In this section we look at 8 crystals of the WC type, whose Fermi velocities were calculated with TPSS in VASP 6.6.1 and are given in the table below. The starting point for these calculations was a set of structures already relaxed with PBE. We should add that the mean atomic mass does not come from the calculations, since it is fixed by the chemical formula alone.

```
crystal  mean atomic mass (u)  mean Fermi velocity (×10⁵ m/s)
TiC                        30                            2.66
VC                         31                            2.81
CrN                        33                            3.28
NbAs                       84                            3.39
NbP                        62                            3.43
NbC                        52                            3.63
TaC                        96                            3.63
PbBi                      208                           11.02
```

The Fermi velocity ranges from 2.66 ×10⁵ m/s for TiC up to 11.02 ×10⁵ m/s for PbBi. We can see a general tendency here: where the mean atomic mass is higher, the Fermi velocity is mostly higher as well. Looking closely, NbAs and NbC do not fit the pattern. The mean atomic mass is 84 u for NbAs and 52 u for NbC, while the Fermi velocity is 3.39 ×10⁵ m/s for NbAs and 3.63 ×10⁵ m/s for NbC, so the Fermi velocity of NbAs is lower.